## Crystals of three elements: band gap and effective electron mass

The table below lists the band gap and effective electron mass of 7 crystals of three elements, as calculated with optB88-vdW in VASP. Before these calculations, the structures were relaxed with a different method, PBE+D3(BJ). The mean atomic mass is given for reference. It is determined by the formula rather than by the calculations.

| crystal | structure | mean atomic mass (u) | band gap (eV) | electron mass (mₑ) |
|---|---|---|---|---|
| Al2SeS | P-6m2 | 41.25 | 1.28 | 0.50 |
| NbBr2Cl2 | Cm | 64.72 | 0.88 | 1.71 |
| SnPbI6 | R3 | 135.91 | 0.58 | 0.87 |
| PtSnS4 | C2/m | 73.67 | 0.56 | 0.40 |
| MoTeSe | P6_3mc | 100.84 | 0.55 | 0.50 |
| Ga8TeSe7 | P3m1 | 77.39 | 0.45 | 0.09 |
| AlInSe3 | Cm | 75.74 | 0.41 | 0.36 |

A larger effective electron mass is generally accompanied by a larger band gap in this table. Consider, as a counterexample, SnPbI6 and Al2SeS. The effective electron mass is 0.87 mₑ for SnPbI6 and 0.50 mₑ for Al2SeS, whereas the band gap is 0.58 eV and 1.28 eV, so the band gap of SnPbI6 is smaller despite its larger effective electron mass. Of the crystals in the table, Al2SeS has the largest band gap, at 1.28 eV, and AlInSe3 the smallest, at 0.41 eV.